Collected below are the distance to the site's neighbours and change in volume per atom of 11 point defects in crystals that contain iron, obtained from MACE-MPA-0 calculations carried out with MACE 0.3.16.

```
crystal,crystal structure,defect,mean distance to neighbours (Å),change in volume (%)
Fe3Sn,P6_3/mmc,25% Zn,2.691,-3.4
Fe2Ni3PdRu2,P4mm,8.33% Ag,2.657,1.5
TiFe,CsCl type,6.25% Co,2.572,0.2
FeNi3,Cu3Au type,"W-doped, cell of 32 atoms",2.553,1.3
Fe2Co3,I4/mmm,25% Zn,2.501,0.7
KFeTe2,C2/c,"Co-doped, +3% biaxial strain in the (010) plane, cell of 32 atoms",2.496,-0.3
FeS2,Pa-3,"Ir-doped, cell of 24 atoms",2.363,2.4
BaFeF4,Cmc2_1,"Cu-doped, cell of 24 atoms",2.186,-0.7
AlFeBi2O6,R3,"Sn-doped, cell of 30 atoms",2.146,-0.7
FeB4,Pnnm,"Mn-doped, cell of 40 atoms",2.136,0.3
VFe2N3,P3m1,"Nb-doped, cell of 24 atoms",2.072,1.4
```

Ordering the crystals by distance to the site's neighbours does not bring any clear order into their values of change in volume per atom. The largest distance to the site's neighbours in the table, 2.691 Å, belongs to Fe3Sn with 25% Zn, whereas Nb-doped VFe2N3 has the smallest, 2.072 Å.